Listed below are 14 point defects in crystals that contain selenium. For each, the maximum atomic spin moment and change in volume per atom were calculated with PBE+D3(BJ), using VASP 6.6.1.

| crystal | crystal structure | defect | max. spin moment of an atom (μB) | change in volume (%) |
|---|---|---|---|---|
| VSn4Se5S5 | Cm | 10% Cl | 1.56 | 1.253 |
| Sn2SeS3 | P3m1 | 5.56% Bi | 0.17 | 0.995 |
| Sc2CuSeS3 | P-6m2 | As-doped, cell of 28 atoms | 0.23 | -1.352 |
| VSeS | P6_3mc | Cl-doped, cell of 24 atoms | 0.68 | 1.758 |
| Al2SeS | P3m1 | As-doped, cell of 48 atoms | 0.21 | 0.377 |
| Nb3VTe4Se4 | P3m1 | 25% I | 0.81 | 1.028 |
| Sb2TeSe2 | R-3m | Si-doped, cell of 35 atoms | 0.11 | -1.267 |
| Se2S7 | P1 | 25% As | 0.29 | 0.406 |
| WSeS | P-6m2 | Bi-doped, cell of 36 atoms | 0.16 | 2.255 |
| TaVSe4 | P-6m2 | 6.25% Sb, −0.8% biaxial strain in the (0001) plane | 0.86 | -0.578 |
| Bi2Se3 | Pnma | 12.5% Cr | 3.05 | -2.493 |
| VSe2 | CdI2 type | As-doped, cell of 27 atoms | 0.59 | -1.404 |
| NbSeSBr2 | C2/m | As-doped, cell of 30 atoms | 0.32 | 0.422 |
| Mo2SeS3 | Pmn2_1 | 12.5% Sb | 0.23 | 3.548 |

The maximum atomic spin moment ranges from 0.11 μB for Si-doped Sb2TeSe2 to 3.05 μB for Bi2Se3 with 12.5% Cr. The change in volume per atom varies without a clear pattern when the crystals are compared by maximum atomic spin moment.